### Table of minimum optical phonon frequency, Poisson's ratio and Debye temperature for crystals that contain potassium

The following table covers 10 crystals that contain potassium. The minimum optical phonon frequency, Poisson's ratio and Debye temperature given there were calculated in UPET 0.3.1 with PET-OMat-S.

| crystal | structure | min. optical phonon at Γ (cm⁻¹) | Poisson's ratio | elastic Debye temperature (K) |
|---|---|---|---|---|
| K2TiMoO6 | P4/mmm | -321 | 0.216 | 705.6 |
| K2TiWO6 | P4/mmm | -345 | 0.218 | 633.1 |
| KBaTi2O6 | Fm-3m | -184 | 0.243 | 619.8 |
| K2WSnO6 | Fm-3m | 124 | 0.239 | 561.9 |
| KBaTa2O6 | Fm-3m | 124 | 0.264 | 503.9 |
| KSbSO2 | P4mm | 96 | 0.263 | 348.6 |
| KAsS2 | R-3m | -49 | 0.242 | 347.7 |
| KLi6Sc | R-3m | 65 | 0.308 | 235.4 |
| KVSe2 | R3m | 100 | 0.344 | 214.7 |
| KN3 | R-3m | 124 | 0.364 | 212.9 |

- Crystals with a higher Poisson's ratio tend, on the whole, to have a lower Debye temperature.
- This does not hold for KBaTa2O6 and KAsS2. The Poisson's ratio of KBaTa2O6 is higher, at 0.264 against 0.242, but its Debye temperature is higher, at 503.9 K against 347.7 K.
- For K2WSnO6 and KAsS2, the Poisson's ratio hardly differs (0.239 against 0.242), while the Debye temperature differs clearly (561.9 K against 347.7 K).
- Of the crystals in the table, K2TiMoO6 has the highest Debye temperature, at 705.6 K, and KN3 has the lowest Debye temperature, at 212.9 K.
- The mean Debye temperature is 562.1 K for the 6 crystals that contain oxygen, against 252.7 K for the rest.

Regarding the phonon frequencies listed in the table, please read any negative entry as an imaginary frequency. Such a mode means the structure, as given, is not stable.